### Calculated degree of spin polarisation near the Fermi level and density of states near the Fermi level of crystals of three elements

For 7 crystals of three elements, the degree of spin polarisation near the Fermi level and density of states near the Fermi level were calculated with vdW-DF-C09 using SIESTA. The results are given below. The calculations used structures previously relaxed with PBEsol. The mean atomic mass is derived from the formula of each crystal and is not a calculated quantity.

| crystal | degree of spin polarisation (%) | mean atomic mass (u) | DOS within 0.2 eV of the Fermi level (states/eV per atom) |
|---|---|---|---|
| FeCoB2 (Pmc2_1) | 63.7 | 34.1 | 0.6 |
| BiFeO3 (R3m) | 59.0 | 62.6 | 0.5 |
| MnBiO3 (R3c) | 93.3 | 62.4 | 0.1 |
| ScFeO3 (R3m) | 64.6 | 29.8 | 0.5 |
| Cr2CoSe4 (C2/m) | 42.5 | 68.4 | 0.5 |
| MnFeNi6 (P4/mmm) | 29.3 | 57.9 | 0.8 |
| SrRuO3 (I4/mcm) | 16.1 | 47.3 | 0.6 |

Across the table, the density of states near the Fermi level generally falls as the degree of spin polarisation near the Fermi level rises. The tendency does not hold for FeCoB2 and Cr2CoSe4. Although FeCoB2 has the higher degree of spin polarisation near the Fermi level, 63.7 % compared with 42.5 %, its density of states near the Fermi level of 0.6 states/eV per atom is higher than the 0.5 states/eV per atom of Cr2CoSe4. MnBiO3 shows the highest degree of spin polarisation near the Fermi level, 93.3 %, while SrRuO3 shows the lowest degree of spin polarisation near the Fermi level, 16.1 %.